## Crystals of space group R-3m and their calculated Fermi velocity and density of states near the Fermi level

For 15 crystals of space group R-3m, the Fermi velocity and density of states near the Fermi level were calculated with LDA, using GPAW 26.7.0, and the results are collected in the table. The structures used here had been relaxed beforehand with a different method, PBE. The column of mean atomic mass comes from the formula, not from the calculations.

```
crystal  mean Fermi velocity (×10⁵ m/s)  mean atomic mass (u)  DOS within 0.2 eV of the Fermi level (states/eV per atom)
MgAl                             12.088                 25.64                                                      0.399
AlCu                              9.562                 45.26                                                      0.331
CuPt                              7.272                129.31                                                      0.435
TaWC2                             7.241                 97.20                                                      0.386
AlInTe2                           6.840                 99.25                                                      0.185
Al2PBr                            6.399                 41.21                                                      0.433
ReMo                              6.301                141.08                                                      0.929
AlCuTe2                           5.674                 86.43                                                      0.479
TiMoN2                            5.283                 42.96                                                      0.562
ZnHgSe2                           4.750                105.98                                                      0.443
ZrMoN2                            4.734                 53.80                                                      0.556
FePd                              3.599                 81.13                                                      0.950
CoCu                              3.253                 61.24                                                      1.064
NiPt                              3.099                126.89                                                      1.645
TiAl                              2.819                 37.42                                                      1.121
```

In most pairs of crystals, the one with the higher Fermi velocity has the lower density of states near the Fermi level. The Fermi velocity of MgAl is higher than that of AlInTe2, 12.088 ×10⁵ m/s compared with 6.840 ×10⁵ m/s, and still its density of states near the Fermi level is higher: 0.399 states/eV per atom for MgAl, 0.185 states/eV per atom for AlInTe2. The Fermi velocity spans from 2.819 ×10⁵ m/s for TiAl to 12.088 ×10⁵ m/s for MgAl.